## Net spin moments per atom of selected crystals of four elements

Calculated values of net spin moments per atom are tabulated for 18 crystals of four elements. The method is PBEsol and the program GPAW. The mean atomic mass is fixed by the formula and is not an output of the calculations.

\begin{tabular}{lrr}
\hline
crystal & net moment per atom (μB) & mean atomic mass (u) \\
\hline
MnBe3CdAu3 (R3) & 0.000 & 98.2 \\
Lu3Mn3Ga2Si (P-6) & 0.821 & 95.3 \\
CuWPb2O6 (I4/m) & 0.077 & 75.8 \\
ZrIrMo2Si4 (Pm) & 0.066 & 73.5 \\
Fe9NiPdPt (Amm2) & 2.029 & 71.9 \\
SrMnTeO (Cmcm) & 0.919 & 71.5 \\
Ti2Nb2Co3Ru (Fmmm) & 0.510 & 69.9 \\
Mn6TeSe4S (P3m1) & 2.403 & 67.1 \\
BaRu3Pb2O9 (P4/mmm) & 0.299 & 66.6 \\
Co3IrSi3Ge (Pm) & 0.056 & 65.7 \\
CrFeBi2O6 (R3) & 0.750 & 62.2 \\
TaNb4VN6 (P4/mmm) & 0.063 & 57.3 \\
VCo6Si3Ge3 (P6mm) & 0.057 & 54.4 \\
MnFeSb2O6 (R3) & 0.700 & 45.0 \\
HfTi2NbO8 (P2) & 0.041 & 41.3 \\
SrCoNO2 (P4/mmm) & 0.082 & 38.5 \\
Sr2CrCoO6 (P4/mmm) & 0.361 & 38.2 \\
Sr2TiMnO6 (Fm-3m) & 0.300 & 37.4 \\
\hline
\end{tabular}

The net spin moment per atom and the mean atomic mass appear unrelated for these crystals. The net spin moment per atom ranges from 0.000 μB for MnBe3CdAu3 to 2.403 μB for Mn6TeSe4S. The net spin moment per atom hardly differs between BaRu3Pb2O9 and Sr2TiMnO6 (0.299 μB, 0.300 μB), while the mean atomic mass does: 66.6 u against 37.4 u.